# Crystals of space group P-6m2: densities of states near the Fermi level

This record gives calculated densities of states near the Fermi level for 7 crystals of space group P-6m2. The calculations were run in VASP with r2SCAN. Structural relaxation had been done separately, with rev-vdW-DF2. The mean atomic mass was not a result of the calculations. It followed from the chemical formula.

```
crystal,DOS within 0.2 eV of the Fermi level (states/eV per atom),mean atomic mass (u)
NbWTe2S2,0.67,99.34
TiReSe4,0.68,91.66
NbReSe2S2,0.70,83.53
TaReSe4,0.72,113.84
GePb2C,0.82,124.76
WSbI,0.89,144.17
MoSbI,1.05,114.87
```

Crystals with a higher density of states near the Fermi level generally had a higher mean atomic mass as well. The trend did not hold for NbReSe2S2 compared with NbWTe2S2. Although NbReSe2S2 had the higher density of states near the Fermi level (0.70 states/eV per atom versus 0.67 states/eV per atom), its mean atomic mass (83.53 u) was lower than that of NbWTe2S2 (99.34 u). The 3 crystals that contain rhenium had a mean density of states near the Fermi level of 0.70 states/eV per atom, the others one of 0.86 states/eV per atom.